### Sheets that contain phosphorus: energy above the bulk, band gap and effective electron mass

We calculated energy above the bulk, band gap and effective electron mass for 6 sheets that contain phosphorus with rev-vdW-DF2, using Quantum ESPRESSO, and put the results in the table below.

```
crystal            form  energy above the bulk (J/m²)  band gap (eV)  electron mass (mₑ)
SnPS3      single layer                         0.249          1.700                 0.8
GeP        single layer                         0.404          1.600                 0.3
AgBiP2Se6  single layer                         0.283          1.378                 0.2
Ge2PBr     single layer                         0.277          1.212                 0.2
CdPSe3         2 layers                         0.284          1.154                 0.1
CdPTe3         2 layers                         0.295          0.578                 0.1
```

There's a general trend here: the larger the band gap, the larger the effective electron mass, more or less.